### Data brief on crystals of space group C2/m that contain antimony: density, formation energy and volume per atom

Below are the density, formation energy and volume per atom of 8 crystals of space group C2/m that contain antimony, each calculated with PBEsol using the unnamed code.

```
crystal       density (g/cm³)  formation energy (eV/atom)  volume per atom (Å³)
Ta5Sb2As2                12.6                     −0.4018                19.013
Tl2BiSbTe4                7.8                     −0.2361                33.082
MnNiSb6                   7.5                     −0.0996                23.502
Sr4IrSbO8                 6.6                     −2.1894                14.225
Cs2NbW2SbO12              6.2                     −2.2368                15.436
SrCaCd4Sb4                6.1                     −0.4777                28.755
Sr4RhSbO8                 5.9                     −2.2442                14.096
Sr4CoSbO8                 5.8                     −2.2915                13.489
```

For density, the range runs from 5.8 g/cm³ for Sr4CoSbO8 up to 12.6 g/cm³ for Ta5Sb2As2. The density and the formation energy tend to rise together in this table.

Compare Ta5Sb2As2 with MnNiSb6: Ta5Sb2As2 has the higher density (12.6 g/cm³ versus 7.5 g/cm³), but a formation energy (−0.4018 eV/atom) that is lower than that of MnNiSb6 (−0.0996 eV/atom). Down the group, the density grows step by step: Sr4CoSbO8 5.8 g/cm³, Sr4RhSbO8 5.9 g/cm³, Sr4IrSbO8 6.6 g/cm³. Averaged over the 4 crystals that contain strontium, the density is 6.1 g/cm³, against 8.5 g/cm³ for the rest. The density hardly differs between Cs2NbW2SbO12 (6.2 g/cm³) and SrCaCd4Sb4 (6.1 g/cm³), while the formation energy does, at −2.2368 eV/atom against −0.4777 eV/atom.